For 16 crystals that contain aluminium, the minimum direct gaps were calculated with PBEsol in FLEUR MaX-R8.1, and the results are collected below. Before these calculations, the structures were relaxed with PBE, which is not the method used for the values themselves. The mean atomic mass listed here follows from the formula and is not an outcome of the calculations.

```
crystal,structure,minimum direct gap (eV),mean atomic mass (u)
Al2O3,C2/m,4.6,20.4
LaScAl2O6,R32,3.8,33.4
ScAl2InO6,R3,3.3,31.0
Al5Ga3N8,P-4,3.0,28.5
AlAgO2,R-3m,2.9,41.7
AlInO3,R32,2.5,38.0
Al3InN4,Pm,2.0,31.5
LiAlC,P6_3/mmc,1.8,15.3
Sr2AlSbO6,Fm-3m,1.8,42.0
ScAl2InN4,P3m1,1.6,33.7
Al2Ga3InP6,Pm,1.4,47.0
AlGaCu2O4,P2/m,1.3,36.0
Al5Sb3As2,I-4m2,1.0,65.0
AlInAsP,P3m1,0.6,61.9
Al4SbP3,Amm2,0.5,40.3
AlIn2As2P,I-4m2,0.4,72.9
```

Among these crystals, AlIn2As2P has the smallest minimum direct gap, 0.4 eV, and Al2O3 the largest, 4.6 eV. On the whole, the minimum direct gap is smaller where the mean atomic mass is higher, although the rule is not strict. Not every pair fits, however. Compared with LiAlC, LaScAl2O6 has the higher mean atomic mass, 33.4 u against 15.3 u, and still its minimum direct gap of 3.8 eV is larger than the 1.8 eV of LiAlC. For LaScAl2O6 and ScAl2InN4, the mean atomic masses nearly agree at 33.4 u and 33.7 u, while the minimum direct gaps, 3.8 eV and 1.6 eV, are clearly apart. If we separate the 4 crystals that contain phosphorus from the rest, their mean minimum direct gap is 0.7 eV, compared with 2.5 eV for the rest.